### Calculated density, formation energy and volume per atom of crystals of space group I4_1md

For 10 crystals of space group I4_1md, the table gives density, formation energy and volume per atom. The values come from MACE-MPA-0 calculations that I run in MACE 0.3.16.

```
crystal  density (g/cm³)  formation energy (eV/atom)  volume per atom (Å³)
LaTiSi               5.0                      -0.319                23.951
LaAlGe               5.6                      -0.721                23.625
TiVS4                3.4                      -0.928                18.411
W2Si3Ge             10.4                      -0.242                13.920
TiSnO4               5.5                      -2.464                11.643
TiSiN                4.4                      -0.587                11.387
VMoN                 7.9                      -0.535                11.210
TaN                 14.9                      -0.988                10.878
SnSiO4               5.7                      -2.178                10.318
ReMoB2              12.4                      -0.320                10.202
```

The formation energy is highest for W2Si3Ge, at -0.242 eV/atom, and lowest for TiSnO4, at -2.464 eV/atom. In this table, the formation energy does not follow the volume per atom in any clear way.